Listed here are 10 films with (110) faces that contain antimony together with their band gap, ionisation energy and electron affinity, each obtained from an HSE06 calculation in VASP. The crystal structures used here had been relaxed beforehand with r2SCAN.

```
crystal          crystal structure                     film  band gap (eV)  ionisation energy (eV)  electron affinity (eV)
BeSnSb2(110)                 I-42d                   10.7 Å            0.5                    4.89                   4.431
GaSb(110)              zinc blende                    6.5 Å            0.7                    4.98                   4.310
ZnSnSb2(110)                 I-42d                    8.9 Å            0.6                    4.87                   4.280
In2SbAs(110)                 I-42d                    6.7 Å            0.8                    5.07                   4.261
Al7Sb2As5(110)                   –  14 Å, Sb at the surface            1.0                    5.20                   4.208
AlSb(110)              zinc blende                   13.1 Å            1.3                    5.28                   3.963
Hf2InPt2Sb(110)              I-42d                    4.5 Å            0.3                    4.14                   3.832
InSb(110)              zinc blende                   13.8 Å            1.1                    4.89                   3.793
ScNiSb(110)           half-Heusler                   10.7 Å            0.3                    3.97                   3.652
YPtSb(110)            half-Heusler                   13.8 Å            0.2                    3.76                   3.558
```

The largest band gap in the set belongs to AlSb(110) (1.3 eV), and the smallest belongs to YPtSb(110) (0.2 eV). Sorting the table by ionisation energy shows the band gap changing in the same direction in most cases, if not in all. Compare In2SbAs(110) with InSb(110). The former has the higher ionisation energy, 5.07 eV against 4.89 eV, but its band gap is smaller, 0.8 eV against 1.1 eV. The crystals ZnSnSb2(110) and InSb(110) have nearly the same ionisation energy, 4.87 eV and 4.89 eV, but their band gap differs clearly, at 0.6 eV and 1.1 eV.